**Calculated density and volume per atom of crystals that contain zinc**

The density and volume per atom shown below were computed for 11 crystals that contain zinc using PBE in VASP 6.6.1. The mean atomic mass listed in the table follows from the formula alone and was not computed.

| crystal | density (g/cm³) | volume per atom (Å³) | mean atomic mass (u) |
|---|---|---|---|
| Zn2S (P4/nmm) | 5.0 | 18.2 | 54.27 |
| ZnSnO2 (P4/mmm) | 6.3 | 14.3 | 54.02 |
| ZnGeO2 (P4/mmm) | 4.3 | 16.2 | 42.50 |
| Zn3S4 (P31m) | 3.1 | 24.5 | 46.34 |
| KZnI3 (P4mm) | 3.7 | 43.1 | 97.04 |
| Ba3Zn (Cu3Au type) | 4.2 | 47.1 | 119.34 |
| ZnCl3 (Fm-3m) | 3.6 | 19.8 | 42.93 |
| Zn2Al (cubic Laves) | 5.4 | 16.2 | 52.58 |
| ZnCd3Se3S (P4/mmm) | 5.2 | 26.6 | 83.95 |
| ZnO (I-43d) | 5.7 | 11.8 | 40.69 |
| ZnW3 (Cu3Au type) | 16.4 | 15.6 | 154.22 |

Among these crystals, Ba3Zn has the largest volume per atom, at 47.1 Å³, while ZnO has the smallest, at 11.8 Å³. A higher density generally goes along with a smaller volume per atom in this set.

Among the departures from this tendency is Ba3Zn. Its density of 4.2 g/cm³ exceeds the 3.1 g/cm³ of Zn3S4, whereas its volume per atom (47.1 Å³) is larger than the 24.5 Å³ found for Zn3S4. The atoms of Ba3Zn are heavier on average than those of Zn3S4, at 119.34 u against 46.34 u. Because density is mean atomic mass over volume per atom, this is why Ba3Zn is denser even though its volume per atom is larger. It is typical of PBE to give volumes somewhat larger than measured, leading to densities that are slightly too low.